## Calculated ionisation energy and band gap of films with (001) faces

Using PySCF 2.15.1 at the PBE level, the ionisation energy and band gap were obtained for 6 films with (001) faces. They are listed below. The crystal structures had previously been relaxed with PBEsol.

| crystal | crystal structure | film | ionisation energy (eV) | band gap (eV) |
|---|---|---|---|---|
| SnS2(001) | Fd-3m | 5.2 Å | 5.75 | 1.183 |
| CsI(001) | rock salt | 3.8 Å | 5.21 | 3.869 |
| Ge(001) | diamond | 5.7 Å, H-capped | 5.18 | 1.896 |
| RuSe2(001) | Pa-3 | 11.9 Å | 4.93 | 0.472 |
| CaS(001) | rock salt | 8.5 Å | 4.84 | 2.554 |
| PbS(001) | rock salt | 5.9 Å | 4.36 | 1.643 |

SnS2(001) has the highest ionisation energy in the table (5.75 eV) and PbS(001) the lowest (4.36 eV). In this table the band gap and the ionisation energy show no clear relation.